Calculations with PBEsol in VASP supplied the outward shift of the neighbours, defect formation energy and maximum shift of a host atom shown here for 19 hafnium vacancies.

```
crystal,crystal structure,defect,mean outward shift of neighbours (Å),defect formation energy (eV),max. shift of a host atom (Å)
HfNbCN,P-6m2,"Hf vacancy, cell of 31 atoms",0.1,5.373,0.1
Hf5CN4,R-3m,"Hf vacancy (site 2 of 3), cell of 29 atoms",0.1,2.731,0.1
HfCoNiSi2,I-4m2,"Hf vacancy, cell of 24 atoms",0.0,3.888,0.1
HfNi2Si2,I4/mmm,"Hf vacancy, cell of 24 atoms",0.0,4.121,0.1
HfTi3C2N2,Pmmm,"Hf vacancy, cell of 31 atoms",0.0,7.083,0.1
HfTiN2,Pmmn,"Hf vacancy, cell of 31 atoms",0.0,3.364,0.1
HfTaSi,Pnma,"Hf vacancy, cell of 23 atoms",0.0,5.059,0.1
Hf4BC3,Pm-3m,"Hf vacancy (next to 6 C), cell of 31 atoms",0.1,10.033,0.1
HfTiCN,R3m,"Hf vacancy, cell of 27 atoms",0.1,5.786,0.1
HfTi2CN2,P3m1,"Hf vacancy, cell of 23 atoms",0.1,5.493,0.1
ZrHf4CN4,R3m,"Hf vacancy (site 2 of 4), cell of 29 atoms",0.1,5.380,0.1
ZrHfC2,R-3m,"Hf vacancy, cell of 27 atoms",0.1,9.714,0.1
ZrHf3C2N2,Pmm2,"Hf vacancy (site 3 of 3), cell of 31 atoms",0.1,5.297,0.1
Hf2TiC2N,I4mm,"Hf vacancy (next to 5 C and 1 N), cell of 29 atoms",0.1,7.787,0.1
Hf4Co7Ge6,Im-3m,"Hf vacancy, cell of 33 atoms",-0.1,3.336,0.2
ZrHfO4,I-4m2,"Hf vacancy, cell of 29 atoms",0.2,18.323,0.2
Hf3Si3N8,R3,"Hf vacancy, cell of 27 atoms",0.1,11.378,0.4
HfSiO4,Cmmm,"Hf vacancy, cell of 23 atoms",0.2,13.352,0.4
HfBrN,–,"Hf vacancy, sheet, cell of 23 atoms",0.1,12.616,0.6
```

Among all entries, the Hf vacancy in ZrHfO4 shows the highest defect formation energy (18.323 eV) and the Hf vacancy in Hf5CN4 the lowest (2.731 eV). Across the table, defect formation energy mostly increases along with outward shift of the neighbours, so a larger outward shift of the neighbours tends to mean a higher defect formation energy. For the Hf vacancy in Hf5CN4 (outward shift of the neighbours 0.1 Å, defect formation energy 2.731 eV) and the Hf vacancy in HfTi3C2N2 (outward shift of the neighbours 0.0 Å, defect formation energy 7.083 eV), the tendency fails: the larger outward shift of the neighbours belongs to the Hf vacancy in Hf5CN4, yet its defect formation energy is lower.

Defect energies here are for neutral defects, with atoms exchanged with the pure elements.